Comparing point defects in crystals that contain silicon by gap between filled and empty levels and maximum atomic spin moment

None of the numbers below were measured. The gap between filled and empty levels and maximum atomic spin moment of these 10 point defects in crystals that contain silicon were calculated with AM05 in Quantum ESPRESSO 7.5. For the geometry, an earlier relaxation with r2SCAN was used.

```
crystal    crystal structure                                      defect  gap between filled and empty levels (eV)  max. spin moment of an atom (μB)
Si4Ge                  I-4m2  Si vacancy (site 2 of 5), cell of 49 atoms                                     0.000                             0.004
SiO2                  P3_221                                    16.7% Au                                     0.082                             0.205
Si3Ge3N8                  R3                   C-doped, cell of 28 atoms                                     0.566                             0.365
HfSiO4              I4_1/amd                                      25% Na                                     0.000                             0.383
Zr3SiO8                 Cmmm                  Nb-doped, cell of 24 atoms                                     0.281                             0.387
Si2N2O                Cmc2_1                  Rh-doped, cell of 30 atoms                                     0.456                             0.389
LaScSi2O7                 C2                                     14.3% N                                     0.482                             0.505
ZrSi3O8                 Cmmm  Si vacancy (site 2 of 2), cell of 23 atoms                                     0.000                             0.515
SiGe5N8                   Pm  Ge vacancy (site 3 of 5), cell of 27 atoms                                     0.000                             0.618
Ru4SiGe3                  R3                  Co-doped, cell of 32 atoms                                     0.000                             0.786
```

There is no clear trend linking maximum atomic spin moment and gap between filled and empty levels among these crystals. On average, the gap between filled and empty levels is 0.341 eV for the 3 crystals that contain nitrogen and 0.121 eV for the others. HfSiO4 with 25% Na and Rh-doped Si2N2O have nearly the same maximum atomic spin moment, 0.383 μB and 0.389 μB, but clearly different gaps between filled and empty levels: 0.000 eV against 0.456 eV.